### Fermi velocity and density of states near the Fermi level for crystals of space group P4/mmm

The following 16 crystals of space group P4/mmm are listed with their Fermi velocity and density of states near the Fermi level, as calculated in VASP 6.6.1 with rSCAN. Structures: relaxed with PBEsol prior to these calculations. Mean atomic masses are taken from the formulas, not from the calculations.

\begin{tabular}{lrrr}
\hline
crystal & mean atomic mass (u) & mean Fermi velocity (×10⁵ m/s) & DOS within 0.2 eV of the Fermi level (states/eV per atom) \\
\hline
CuScO2 & 35 & 5.3 & 0.29 \\
Al3Cu & 36 & 10.8 & 0.28 \\
TiNbN2 & 42 & 7.8 & 0.45 \\
NaAs & 49 & 10.8 & 0.31 \\
Al2NiRu & 53 & 5.6 & 0.33 \\
MnFe3 & 56 & 3.2 & 0.63 \\
HfTiN2 & 64 & 7.5 & 0.40 \\
NbZnNi2 & 69 & 4.3 & 0.53 \\
NaSn & 71 & 10.1 & 0.43 \\
ZrHfN2 & 74 & 10.4 & 0.30 \\
HfRuN2 & 77 & 3.8 & 0.49 \\
Ga2Ru & 80 & 9.0 & 0.34 \\
NbInNi2 & 81 & 3.5 & 0.64 \\
HgSiSb2 & 118 & 9.7 & 0.40 \\
LuPtSn2 & 152 & 7.5 & 0.42 \\
InAu & 156 & 13.8 & 0.25 \\
\hline
\end{tabular}

The table shows a tendency toward a lower density of states near the Fermi level in crystals with a higher Fermi velocity. One exception: NaSn, with Fermi velocity 10.1 ×10⁵ m/s, has a density of states near the Fermi level of 0.43 states/eV per atom, while CuScO2, with Fermi velocity 5.3 ×10⁵ m/s, has 0.29 states/eV per atom. So NaSn has the higher Fermi velocity but its density of states near the Fermi level is higher.